### Effective electron mass and birefringence of crystals of space group I4mm

Calculated values (PBEsol, VASP 6.6.1) of the effective electron mass and birefringence for 7 crystals of space group I4mm follow.

```json
[
  {"crystal": "Sr4H4BrCl3", "electron mass (mₑ)": 0.525, "birefringence, extraordinary less ordinary index": 0.00},
  {"crystal": "Sr4H4Br3Cl", "electron mass (mₑ)": 0.513, "birefringence, extraordinary less ordinary index": 0.01},
  {"crystal": "K4Li4Se3S", "electron mass (mₑ)": 0.283, "birefringence, extraordinary less ordinary index": -0.05},
  {"crystal": "K4Li4Te3S", "electron mass (mₑ)": 0.267, "birefringence, extraordinary less ordinary index": -0.07},
  {"crystal": "KNa2AgO2", "electron mass (mₑ)": 0.703, "birefringence, extraordinary less ordinary index": 0.10},
  {"crystal": "Cs2TeBrCl5", "electron mass (mₑ)": 0.571, "birefringence, extraordinary less ordinary index": 0.05},
  {"crystal": "BaZr2PbO6", "electron mass (mₑ)": 0.575, "birefringence, extraordinary less ordinary index": -0.03}
]
```

Birefringence and effective electron mass tend to rise together in this table. An exception: Sr4H4Br3Cl, with birefringence 0.01, has an effective electron mass of 0.513 mₑ, while BaZr2PbO6, with birefringence -0.03, has 0.575 mₑ. So Sr4H4Br3Cl has the higher birefringence, but its effective electron mass is smaller. Birefringence ranges from -0.07 for K4Li4Te3S to 0.10 for KNa2AgO2.